### Calculated basal-plane lattice thermal conductivity at 300 K and maximum zone-centre phonon frequency without LO shift of crystals of space group P3m1

Here we collect the basal-plane lattice thermal conductivity at 300 K and maximum zone-centre phonon frequency without LO shift of 15 crystals of space group P3m1. The values come from calculations with PBEsol, run in the unnamed plane-wave code. The formula alone gives the mean atomic mass. No calculation is needed for it.

| crystal | basal-plane lattice thermal conductivity at 300 K (W/(m K)) | max. phonon at Γ, no LO shift (cm⁻¹) | mean atomic mass (u) |
|---|---|---|---|
| Al5GaN6 | 166 | 849.8 | 24 |
| GaB2As3 | 68 | 657.8 | 53 |
| Al5GaP6 | 54 | 475.7 | 33 |
| Al5GaAs6 | 46 | 382.8 | 55 |
| AlIn2As3 | 18 | 348.9 | 80 |
| Ga6SbAs4P | 22 | 343.7 | 73 |
| Zn6SeS5 | 21 | 335.9 | 53 |
| Al5GaSb6 | 35 | 326.2 | 78 |
| In6SbP5 | 13 | 323.0 | 80 |
| ZnCd5S6 | 8 | 321.1 | 68 |
| AlIn2Sb3 | 11 | 305.9 | 104 |
| MgZn3Te4 | 10 | 281.2 | 91 |
| Hg6SeS5 | 1 | 279.4 | 120 |
| Ga2In4Sb3As3 | 8 | 218.8 | 99 |
| In2SbAs | 9 | 202.5 | 107 |

- There is a trend between the basal-plane lattice thermal conductivity at 300 K and the maximum zone-centre phonon frequency without LO shift. Crystals with a higher basal-plane lattice thermal conductivity at 300 K mostly show a higher maximum zone-centre phonon frequency without LO shift.
- An exception is Al5GaSb6. Its basal-plane lattice thermal conductivity at 300 K of 35 W/(m K) is higher than the 18 W/(m K) of AlIn2As3. Its maximum zone-centre phonon frequency without LO shift of 326.2 cm⁻¹ is lower than the 348.9 cm⁻¹ of AlIn2As3.
- MgZn3Te4 and ZnCd5S6 also break the trend. MgZn3Te4 has the higher basal-plane lattice thermal conductivity at 300 K, 10 W/(m K) compared with 8 W/(m K). But its maximum zone-centre phonon frequency without LO shift, 281.2 cm⁻¹, is lower than the 321.1 cm⁻¹ of ZnCd5S6.